## Log entry, crystals of four elements: band gap, volume per atom and density

We ran r2SCAN+D3(BJ)-ATM+SOC calculations in the unnamed plane-wave code on 15 crystals of four elements and collected their band gap, volume per atom and density in the table below.

| crystal | structure | band gap (eV) | volume per atom (Å³) | density (g/cm³) |
|---|---|---|---|---|
| H4CSN2 | Pmc2_1 | 3.7 | 10.7 | 1.48 |
| ThLaW2B8 | Amm2 | 0.0 | 11.4 | 10.04 |
| CdCu2GeTe4 | I-42m | 0.0 | 28.3 | 6.04 |
| Zn3Be3Te4Se2 | P1 | 2.1 | 23.3 | 5.30 |
| TeH4CN2 | Pnma | 2.9 | 13.7 | 2.60 |
| Li2ZrTeO6 | R3 | 3.8 | 10.6 | 5.14 |
| CdAg2GeTe4 | I-42m | 0.0 | 31.8 | 5.94 |
| H4CN2O | Pnma | 5.8 | 8.0 | 1.56 |
| In4Te2SeS | P3m1 | 0.3 | 32.0 | 5.35 |
| Zn3Be3TeSe5 | Cm | 2.3 | 20.6 | 5.00 |
| ZnBeTeSe | P1 | 2.0 | 22.4 | 5.20 |
| Al4Te2SeS | P3m1 | 1.1 | 27.3 | 3.60 |
| Al2GaInN4 | P-6m2 | 1.9 | 11.5 | 5.32 |
| Ga4Te2SeS | P3m1 | 0.4 | 26.9 | 4.98 |
| H4SeCN2 | Pmc2_1 | 3.2 | 11.8 | 2.17 |

There is a rough trend in the table: a higher density mostly comes with a smaller band gap. Take Zn3Be3Te4Se2 (density 5.30 g/cm³, band gap 2.1 eV) and Ga4Te2SeS (density 4.98 g/cm³, band gap 0.4 eV). The first has the higher density, but its band gap is larger, which goes against the trend.